# Mean nearest-neighbour distance and formation energy of crystals of space group Pm

The table lists mean nearest-neighbour distance and formation energy for 12 crystals of space group Pm, all calculated with rVV10 in the unnamed plane-wave code.

```
crystal     mean nearest-neighbour distance (Å)  formation energy (eV/atom)
ZnSnS2                                    2.395                      -0.605
HfTiTe6                                   2.898                      -0.489
CdHg3O4                                   2.094                      -0.571
WMoSeS3                                   2.458                      -0.835
Mo3TeO12                                  1.812                      -1.700
Zr4Te3Se4S                                2.750                      -1.049
ReMo3O12                                  1.803                      -1.987
Re2W2Se7S                                 2.518                      -0.303
BiSb3Te6                                  3.082                      -0.146
In2Bi2Te5S                                2.934                      -0.264
ZrW2MoTe8                                 2.807                      -0.174
HgSnTeSe                                  2.947                      -0.194
```

The formation energy and the mean nearest-neighbour distance tend to rise together: a crystal whose formation energy is higher usually has a larger mean nearest-neighbour distance. Compare CdHg3O4 with Zr4Te3Se4S: CdHg3O4 has the higher formation energy, -0.571 eV/atom against -1.049 eV/atom, and still its mean nearest-neighbour distance (2.094 Å) is smaller than that of Zr4Te3Se4S (2.750 Å). Likewise, ZrW2MoTe8 has a higher formation energy than In2Bi2Te5S (-0.174 eV/atom vs. -0.264 eV/atom), and still the mean nearest-neighbour distance of ZrW2MoTe8, 2.807 Å, is smaller than that of In2Bi2Te5S, 2.934 Å. With -0.146 eV/atom, BiSb3Te6 has the highest formation energy in the table, while ReMo3O12 has the lowest, -1.987 eV/atom.